## Crystals of four elements: calculated formation energy and density of states near the Fermi level

Here are the formation energy and density of states near the Fermi level I calculated for 9 crystals of four elements, using PBEsol as implemented in VASP 6.6.1. The mean atomic mass in the table is not a result of the calculations but follows directly from the formula.

| crystal | structure | mean atomic mass (u) | formation energy (eV/atom) | DOS within 0.2 eV of the Fermi level (states/eV per atom) |
|---|---|---|---|---|
| Zr2NiPtSi4 | Pm | 68.6 | -0.5827 | 0.536 |
| BaIn2CoAg | I4mm | 106.8 | -0.0740 | 0.915 |
| Y2MgCdNi | Cmmm | 74.6 | -0.3482 | 0.830 |
| Au2SnSbP | Amm2 | 133.1 | 0.0827 | 0.315 |
| CuAg3Au2Sn2 | Amm2 | 127.3 | -0.0404 | 0.267 |
| KLuIrO4 | I4mm | 67.2 | -1.8239 | 0.626 |
| Cs2AlTlCl6 | P4/mmm | 71.0 | -1.4922 | 0.113 |
| MnFeNiPt | P4/mmm | 91.1 | -0.0607 | 1.174 |
| HfAlTlAs2 | P-4m2 | 111.9 | -0.1579 | 0.681 |

In this set of crystals, knowing the formation energy tells you little about the density of states near the Fermi level.

Calculations of this kind don't show whether all of these crystals can actually be made, and some of them exist only on paper.